## Crystals of space group I-42d that contain sulfur compared by density and lattice parameter c

Below are 6 crystals of space group I-42d that contain sulfur with their density and lattice parameter c, all computed with CHGNet 0.3.0 using the chgnet package.

```
crystal  density (g/cm³)   c (Å)
InAgS2             4.716  11.600
CuInS2             4.637  11.245
AgGaS2             4.551  10.543
GaCuS2             4.292  10.633
AlAgS2             3.812  10.350
AlCuS2             3.429  10.351
```

The largest lattice parameter c belongs to InAgS2, at 11.600 Å, and the smallest lattice parameter c to AlAgS2, at 10.350 Å. In this table, a higher density usually comes with a larger lattice parameter c. An exception: AgGaS2 has a higher density than GaCuS2 (4.551 g/cm³ against 4.292 g/cm³), yet its lattice parameter c is smaller (10.543 Å against 10.633 Å).